### Calculated mean nearest-neighbour distance and density for crystals of space group P-6m2 that contain tungsten

This table holds the mean nearest-neighbour distance and density of 8 crystals of space group P-6m2 that contain tungsten. The numbers come from EAM calculations run in LAMMPS. The mean atomic mass is taken from the formula. It is not a result of the calculations.

```
crystal    mean nearest-neighbour distance (Å)  density (g/cm³)  mean atomic mass (u)
TaAlW                                   2.6613           12.433                130.59
TaCu6W                                  2.5753           12.437                 93.26
Co6WMo                                  2.5634           10.803                 79.17
TaCo6W                                  2.5602           12.258                 89.80
Co3Ni3WMo                               2.5428           10.948                 79.08
Ni6WMo                                  2.5221           11.110                 78.99
TaNi6W                                  2.5200           12.618                 89.62
TiCo4W                                  2.5018           10.002                 77.91
```

Compare the mean nearest-neighbour distance and mean atomic mass columns. Mostly, where the mean nearest-neighbour distance is larger, the mean atomic mass is higher too. Compare Co3Ni3WMo (mean nearest-neighbour distance 2.5428 Å, mean atomic mass 79.08 u) with TaNi6W (mean nearest-neighbour distance 2.5200 Å, mean atomic mass 89.62 u). Co3Ni3WMo has the larger mean nearest-neighbour distance, yet the lower mean atomic mass. TaAlW has the largest mean nearest-neighbour distance in the table, with 2.6613 Å. TiCo4W has the smallest mean nearest-neighbour distance, with 2.5018 Å.